### Table of crystals with the zinc-blende structure with longitudinal speed of sound and Debye temperature

Below are longitudinal speed of sound and Debye temperature for 10 crystals with the zinc-blende structure. All numbers come from our own r2SCAN calculations in VASP.

```
crystal  longitudinal speed of sound (km/s)  elastic Debye temperature (K)
GeSn                                  4.333                          275.0
SiSn                                  5.171                          332.7
InAs                                  4.160                          247.8
YSe                                   3.947                          152.6
HgSe                                  2.955                          143.2
BAs                                   7.909                          700.5
BSb                                   6.106                          482.5
CdTe                                  3.233                          160.9
BN                                   16.312                         1939.5
BP                                   11.642                         1103.3
```

The table shows the Debye temperature mostly following the longitudinal speed of sound: higher longitudinal speed of sound, higher Debye temperature. YSe and CdTe do not fit the tendency. With the higher longitudinal speed of sound (3.947 km/s against 3.233 km/s), YSe still has the lower Debye temperature (152.6 K against 160.9 K).